# Crystals of space group P4/mmm and their calculated elastic constant C33 and density

Calculations with GAM in VASP 6.6.1 yielded the elastic constant C33 and density of 7 crystals of space group P4/mmm, which are listed below.

```
crystal	C33 (GPa)	density (g/cm³)
TaAl3Ni2	206.95	7.790
SrCa2SbN	90.95	3.899
NiPt2Sn	243.43	15.095
VIr	388.10	14.643
HfIr	270.91	17.622
NbAl3Ni2	213.09	5.971
SrCa2AsN	99.73	3.496
```

The data suggest that the elastic constant C33 is generally higher in crystals whose density is higher. An exception is TaAl3Ni2: its density (7.790 g/cm³) is higher than that of NbAl3Ni2 (5.971 g/cm³), yet its elastic constant C33 (206.95 GPa) is lower than that of NbAl3Ni2 (213.09 GPa).